**Table of volume per atom, density and lattice parameter c for crystals of the CdI2 type**

Below are volume per atom, density and lattice parameter c of 19 crystals of the CdI2 type. All values were calculated with PET-MAD-S 1.6 in UPET 0.3.1.

```
crystal,volume per atom (Å³),density (g/cm³),c (Å)
NbW2,16.620,15.3,2.7762
Ti2O,12.147,5.1,4.8395
Ag2H,12.556,9.6,4.8873
Ta2N,13.370,15.6,4.9090
Ag2O,14.147,9.1,4.9529
Nb2N,13.690,8.1,4.9903
Nb2C,14.178,7.7,5.0163
Mo2N,12.028,9.5,5.1969
CoSi2,11.845,5.4,5.3580
PtBi2,27.392,12.4,5.4126
IrTe2,24.700,10.0,5.4488
Ag2F,14.836,8.8,5.7146
Al2Ni,13.484,4.6,6.0328
Cu2Rh,12.396,10.3,6.3087
Cu2Ru,12.407,10.2,6.4057
Rh2Ir,13.934,15.8,6.6145
Hg2F,18.975,12.3,6.9501
Al2In,19.163,4.9,7.2798
Al2Pb,21.895,6.6,7.3609
```

Volume per atom and density are not clearly related here. Density follows from two numbers: mean atomic mass and volume per atom. Their ratio, in u per Å³, times 1.6605 is the density in g/cm³. Density is highest for Rh2Ir (15.8 g/cm³) and lowest for Al2Ni (4.6 g/cm³). Nb2N and Rh2Ir differ little in volume per atom, 13.690 Å³ against 13.934 Å³, yet clearly in density, 8.1 g/cm³ against 15.8 g/cm³.